# A survey of electron affinity, ionisation energy and band gap in films that contain sulfur

What follows is a table of 6 films that contain sulfur, each given with its electron affinity, ionisation energy and band gap. None of these figures was measured: they come from calculations with revPBE, carried out in GPAW. The geometries were not optimised in these calculations but taken from an earlier relaxation with PBE.

| crystal | crystal structure | film | electron affinity (eV) | ionisation energy (eV) | band gap (eV) |
|---|---|---|---|---|---|
| CdS(10-10) | wurtzite | 3.6 Å | 3.45 | 5.7 | 2.218 |
| SnS(010) | Pnma | 4.0 Å | 3.71 | 5.0 | 1.294 |
| NaYS2(11-20) | R-3m | 8.0 Å | 2.41 | 5.0 | 2.538 |
| Ge2TeS(010) | Cm | 8.1 Å | 3.73 | 4.8 | 1.050 |
| NaBiSeS(11-20) | R3m | 6.2 Å | 3.80 | 4.6 | 0.779 |
| CoSbS(001) | P2_13 | 8.8 Å | 4.26 | 4.4 | 0.177 |

Whichever crystal stands first by electron affinity stands last by band gap, and so on throughout the table. Of all the entries, NaYS2(11-20) shows the largest band gap and CoSbS(001) the smallest: 2.538 eV against 0.177 eV.